# Results for crystals that contain hafnium: elastic constant C12, elastic constant C13 and volume per atom

This table contains 11 crystals that contain hafnium together with their elastic constant C12, elastic constant C13 and volume per atom. None of the values were taken from elsewhere, since I calculated all of them with PET-OMat-S in UPET 0.3.1.

| crystal | C12 (GPa) | C13 (GPa) | volume per atom (Å³) |
|---|---|---|---|
| HfZn2Ga (P4/mmm) | 85.5 | 68.8 | 16.5 |
| Hf4In2BO (P-3m1) | 65.5 | 80.3 | 18.2 |
| Hf2CoCuGe2 (R3m) | 84.5 | 82.5 | 17.0 |
| Hf8N5 (P-4m2) | 135.5 | 119.6 | 14.4 |
| HfTi2CN2 (I4/mmm) | 150.2 | 121.8 | 10.7 |
| HfNb5CN5 (P4mm) | 276.4 | 122.4 | 11.3 |
| ZrHf2CN2 (P3m1) | 126.7 | 139.8 | 12.2 |
| Zr2HfW3N6 (P-6) | 215.9 | 150.2 | 11.9 |
| Zr2Hf2NbN5 (R-3m) | 152.8 | 183.6 | 11.7 |
| Hf2Nb2RuN5 (R3m) | 186.3 | 194.5 | 11.0 |
| Hf2WMo2C5 (R-3m) | 169.6 | 205.6 | 11.2 |

There is a rough trend in the table. The crystals with a higher elastic constant C12 usually have a smaller volume per atom. For Zr2HfW3N6 and HfTi2CN2, the relation is reversed. The elastic constant C12 of Zr2HfW3N6 is higher (215.9 GPa against 150.2 GPa), but its volume per atom is larger (11.9 Å³ against 10.7 Å³). I found the largest volume per atom for Hf4In2BO, at 18.2 Å³, while the smallest belongs to HfTi2CN2, at 10.7 Å³.